I ran SevenNet-l3i5 calculations in SevenNet for 8 crystals that contain aluminium. The table gives their minimum optical phonon frequency and density. Mean atomic mass needs no calculation here. The formula alone gives it.

<table>
<tr><th>crystal</th><th>min. optical phonon at Γ (cm⁻¹)</th><th>density (g/cm³)</th><th>mean atomic mass (u)</th></tr>
<tr><td>YTi2Al3O9 (Cmmm)</td><td>-341.0</td><td>4.56</td><td>27.3</td></tr>
<tr><td>HfAl2PbO6 (I-42m)</td><td>-216.3</td><td>8.48</td><td>53.6</td></tr>
<tr><td>Al7Co4Rh (Pmmm)</td><td>-38.9</td><td>4.88</td><td>44.0</td></tr>
<tr><td>ZnAlInO4 (R3m)</td><td>90.8</td><td>5.53</td><td>38.7</td></tr>
<tr><td>ScAlCu2O4 (C2/m)</td><td>96.5</td><td>4.69</td><td>32.9</td></tr>
<tr><td>Al3P3N8 (P-6)</td><td>142.6</td><td>3.10</td><td>20.4</td></tr>
<tr><td>ScAlGa2N4 (P-42m)</td><td>171.6</td><td>4.55</td><td>33.4</td></tr>
<tr><td>ScAlO3 (R3)</td><td>191.5</td><td>3.74</td><td>24.0</td></tr>
</table>

Crystals with a higher minimum optical phonon frequency mostly have a lower density. It is a tendency, not a strict rule. ZnAlInO4 is one case that doesn't fit. Its minimum optical phonon frequency of 90.8 cm⁻¹ is higher than the -341.0 cm⁻¹ of YTi2Al3O9. Its density of 5.53 g/cm³ is higher than the 4.56 g/cm³ of YTi2Al3O9. Averaged over the 3 crystals that contain scandium, the minimum optical phonon frequency is 153.2 cm⁻¹. For the rest it is -72.6 cm⁻¹. ScAlO3 comes out with the highest minimum optical phonon frequency, 191.5 cm⁻¹. At the other end is YTi2Al3O9, with -341.0 cm⁻¹. In the phonon table, a negative frequency stands for an imaginary one. An imaginary frequency means that the structure is not stable in this form.